Calculated values of the mean nearest-neighbour distance and density of states near the Fermi level for 9 films that contain platinum are summarized below. The calculations used PBEsol as implemented in the unnamed plane-wave code.

```
crystal                crystal structure                     film  mean nearest-neighbour distance (Å)  DOS within 0.2 eV of the Fermi level (states/eV per atom)
ThPt2B2C(100)                     I4/mmm                    7.6 Å                                 1.90                                                       0.73
Pt3O4(111)                         Pm-3n                    4.8 Å                                 1.92                                                       1.26
AlPt5Si4(110)                          –   8 Å, Al at the surface                                 2.36                                                       0.37
Al13Co6Ni3Pt2Ir6(110)                  –   8 Å, Pt at the surface                                 2.44                                                       0.65
Ti5Al12Co5Pt8(010)                     –  10 Å, Pt at the surface                                 2.45                                                       0.73
PtAs(10-10)                    NiAs type                    6.7 Å                                 2.54                                                       0.61
BaPtSi3(100)                        I4mm                   11.0 Å                                 2.60                                                       0.42
Pt3Rh(111)                    Cu3Au type                    6.7 Å                                 2.72                                                       2.24
Ag3Pt(311)                             –  10 Å, Pt at the surface                                 2.72                                                       0.47
```

Of all entries, Pt3Rh(111) shows the highest density of states near the Fermi level and AlPt5Si4(110) the lowest, at 2.24 states/eV per atom and 0.37 states/eV per atom respectively. No systematic connection between the density of states near the Fermi level and the mean nearest-neighbour distance is apparent in these results.